Calculated values of the mean nearest-neighbour distance and minimum direct gap for 6 crystals with the spinel structure that contain oxygen are collected in the table. The calculations used LDA in VASP. The mean atomic mass follows from the chemical formula alone and did not need any calculation.

\begin{tabular}{lrrr}
\hline
crystal & mean atomic mass (u) & mean nearest-neighbour distance (Å) & minimum direct gap (eV) \\
\hline
ZnIn2O4 & 51 & 2.044 & 1.393 \\
MgRh2O4 & 42 & 2.000 & 1.043 \\
MgGa2O4 & 33 & 1.962 & 3.503 \\
ZnGa2O4 & 38 & 1.958 & 2.936 \\
CaCo2O4 & 32 & 1.938 & 0.982 \\
ZnAl2O4 & 26 & 1.906 & 4.224 \\
\hline
\end{tabular}

At the top of the range of mean nearest-neighbour distance is ZnIn2O4 with 2.044 Å. At the bottom is ZnAl2O4 with 1.906 Å. In most cases, a crystal with a higher mean atomic mass also has a larger mean nearest-neighbour distance. ZnGa2O4 goes against this tendency. Its mean atomic mass is higher than that of MgGa2O4 (38 u against 33 u), yet its mean nearest-neighbour distance, 1.958 Å, is smaller than the 1.962 Å of MgGa2O4. The series ZnAl2O4 1.906 Å, ZnGa2O4 1.958 Å, ZnIn2O4 2.044 Å replaces one element by the next in its group, and each step raises the mean nearest-neighbour distance.